A table of volume per atom and band gap for crystals that contain selenium

We calculated the volume per atom and band gap for 13 crystals that contain selenium and collected the results in the table below. The method was PBE, and the program was GPAW 26.7.0. The mean atomic mass depended only on the formula, so it was not part of the calculated results.

| crystal | structure | mean atomic mass (u) | volume per atom (Å³) | band gap (eV) |
|---|---|---|---|---|
| Sc2SeC | R-3m | 45.2 | 16.337 | 0.00 |
| LaTiSeO2 | P4/mmm | 59.5 | 16.589 | 0.00 |
| Ti2Pt2SeS7 | Cm | 65.8 | 20.162 | 0.39 |
| GaCuSe2 | P3m1 | 72.8 | 23.114 | 0.00 |
| Li2Al2TeSe3 | C2 | 54.0 | 25.415 | 2.64 |
| LiInSe | P4/mmm | 66.9 | 25.825 | 0.00 |
| NaYSe2 | R-3m | 67.5 | 25.965 | 1.88 |
| AlGaSe3 | Cc | 66.7 | 26.173 | 1.29 |
| Ga2TeSe | P4_2/mcm | 86.5 | 26.310 | 0.00 |
| AgAsSe2 | P3m1 | 85.2 | 27.820 | 0.47 |
| Sn3PbSe4 | Pm-3m | 109.9 | 28.256 | 0.00 |
| SnBi2Se3 | Immm | 128.9 | 28.278 | 0.00 |
| Cd2TeSe | Cm | 107.8 | 32.651 | 0.43 |

Looking down the volume per atom column, we found the largest value for Cd2TeSe (32.651 Å³) and the smallest for Sc2SeC (16.337 Å³). As a rule, a higher mean atomic mass went along with a larger volume per atom in this table. The rule was a tendency, and it had exceptions. The trend breaks for GaCuSe2 and AlGaSe3. Although the mean atomic mass of GaCuSe2 is higher (72.8 u, compared with 66.7 u for AlGaSe3), the volume per atom of GaCuSe2 is smaller (23.114 Å³, compared with 26.173 Å³). A second case that broke the pattern involved Ti2Pt2SeS7 and Li2Al2TeSe3. For Ti2Pt2SeS7 we obtained a mean atomic mass of 65.8 u and a volume per atom of 20.162 Å³, and for Li2Al2TeSe3 a mean atomic mass of 54.0 u and a volume per atom of 25.415 Å³. So Ti2Pt2SeS7 had the higher mean atomic mass, but its volume per atom was smaller. We split the table into two groups. The 3 crystals that contain tellurium had a mean volume per atom of 28.125 Å³, and the rest had a mean of 23.852 Å³.